The mean nearest-neighbour distance, bulk modulus and shear modulus of crystals that contain hafnium

We calculated the mean nearest-neighbour distance, bulk modulus and shear modulus for 6 crystals that contain hafnium with PET-MAD-S 1.6 in UPET, and the results are listed below.

| crystal | structure | mean nearest-neighbour distance (Å) | bulk modulus (GPa) | shear modulus (GPa) |
|---|---|---|---|---|
| HfZnCdPd | Pmmm | 2.819 | 116 | 37 |
| Zr6HfCN6 | Cm | 2.276 | 208 | 142 |
| Hf3TaC4 | P4/mmm | 2.273 | 229 | 168 |
| ZrHfTi6N8 | P2/m | 2.148 | 243 | 148 |
| HfTa2C3 | P-3m1 | 2.247 | 246 | 148 |
| Hf3TaWC5 | Imm2 | 2.248 | 255 | 159 |

The mean nearest-neighbour distance runs from 2.148 Å for ZrHfTi6N8 up to 2.819 Å for HfZnCdPd. Crystals with a larger mean nearest-neighbour distance mostly have a lower bulk modulus. The trend is not followed by Hf3TaWC5 and ZrHfTi6N8. The mean nearest-neighbour distance of Hf3TaWC5 is larger (2.248 Å, against 2.148 Å for ZrHfTi6N8), while the bulk modulus of Hf3TaWC5, at 255 GPa, is higher than the 243 GPa of ZrHfTi6N8.